# Point defects in crystals that contain sulfur: maximum atomic spin moment and maximum gap near the Fermi level

We look at 7 point defects in crystals that contain sulfur. The table gives their maximum atomic spin moment and maximum gap near the Fermi level. The values were calculated in VASP with rVV10.

\begin{tabular}{lrrrr}
\hline
crystal & crystal structure & defect & max. spin moment of an atom (μB) & max. gap near the Fermi level (eV) \\
\hline
Ge2SeS & P2\_1/m & Al-doped, cell of 32 atoms & 0.1 & 0.283 \\
MnSbS3 & R-3 & S vacancy, cell of 29 atoms & 3.3 & 0.211 \\
CdPbSeS & R3m & Pb vacancy, cell of 27 atoms & 0.0 & 1.153 \\
NiPS3 & C2/m & S vacancy (site 2 of 2), cell of 29 atoms & 1.1 & 0.281 \\
S & P3\_2 & close pair of Co dopants, cell of 27 atoms & 1.6 & 0.391 \\
ZrS3 & P2\_1/m & N-doped, +2\% biaxial strain in the (001) plane, cell of 32 atoms & 0.3 & 0.579 \\
GeSnS3 & P2\_1/c & Bi-doped, cell of 40 atoms & 0.3 & 0.523 \\
\hline
\end{tabular}

There is a trend. A larger maximum gap near the Fermi level tends to go with a smaller maximum atomic spin moment. N-doped ZrS3 has a larger maximum gap near the Fermi level than Al-doped Ge2SeS (0.579 eV against 0.283 eV). Yet its maximum atomic spin moment is larger: 0.3 μB against 0.1 μB. The maximum atomic spin moment ranges from 0.0 μB for the Pb vacancy in CdPbSeS to 3.3 μB for the S vacancy in MnSbS3.